Listed below are 8 point defects in crystals that contain antimony together with their defect formation energy and gap between filled and empty levels. These values were obtained from PBE calculations in Quantum ESPRESSO.

| crystal | crystal structure | defect | defect formation energy (eV) | gap between filled and empty levels (eV) |
|---|---|---|---|---|
| GaInSbP | Pmm2 | P-on-In antisite, −1.6% biaxial strain in the (001) plane, cell of 32 atoms | 1.529 | 0.00 |
| GaAgSbCl | R3m | Ag vacancy, cell of 27 atoms | 0.040 | 0.00 |
| HfZnSb2 | R3m | Cu interstitial, cell of 29 atoms | -1.025 | 0.00 |
| Al6Sb2As3P | Cm | As vacancy (site 3 of 3), cell of 35 atoms | 3.986 | 0.00 |
| Li3SbTe4 | P-43m | Te-on-Sb antisite, cell of 32 atoms | 1.119 | 0.08 |
| AlGaSbAs | Pmm2 | As-on-Ga antisite, cell of 32 atoms | 1.355 | 0.21 |
| AlGaSbP | Pmm2 | Ga-on-Al antisite, cell of 32 atoms | 0.215 | 0.24 |
| LiTi2SbS6 | R3 | S interstitial, cell of 31 atoms | 0.955 | 0.30 |

The values of gap between filled and empty levels do not follow those of defect formation energy in any recognizable pattern here.